**Calculated elastic constant C13, elastic constant C11, Debye temperature and maximum zone-centre phonon frequency without LO shift of crystals that contain titanium**

Calculated values of elastic constant C13, elastic constant C11, Debye temperature and maximum zone-centre phonon frequency without LO shift are reported here for 9 crystals that contain titanium. All calculations used MACE-MPA-0+D3(BJ) as implemented in MACE.

| crystal | C13 (GPa) | C11 (GPa) | elastic Debye temperature (K) | max. phonon at Γ, no LO shift (cm⁻¹) |
|---|---|---|---|---|
| BaTiSO2 (P4/mmm) | 49.8 | 208.37 | 474.5 | 359 |
| Li2TiTeO6 (R3) | 90.6 | 251.97 | 684.5 | 784 |
| MgTiO3 (R3c) | 91.6 | 307.58 | 699.3 | 802 |
| Ba2CaTi3O9 (P-3m1) | 103.7 | 337.47 | 637.3 | 791 |
| Sr3ZrTi2O9 (P-3m1) | 108.4 | 304.28 | 625.5 | 843 |
| NaLaTi2O6 (P4/mmm) | 132.3 | 349.73 | 647.3 | 805 |
| Hf4Ti2SiGeO16 (P-4m2) | 145.0 | 368.63 | 460.8 | 967 |
| Ce2TiO6 (P-3m1) | 168.7 | 282.13 | 475.1 | 568 |
| TiSiO4 (I4_1md) | 181.9 | 493.46 | 920.4 | 881 |

The maximum zone-centre phonon frequency without LO shift ranges from 359 cm⁻¹ for BaTiSO2 to 967 cm⁻¹ for Hf4Ti2SiGeO16. Elastic constant C11 and maximum zone-centre phonon frequency without LO shift tend to move together here. Crystals with a higher elastic constant C11 mostly show a higher maximum zone-centre phonon frequency without LO shift. Compared with Sr3ZrTi2O9, Ba2CaTi3O9 has a higher elastic constant C11 (337.47 GPa against 304.28 GPa) but a lower maximum zone-centre phonon frequency without LO shift (791 cm⁻¹ against 843 cm⁻¹), contrary to the tendency.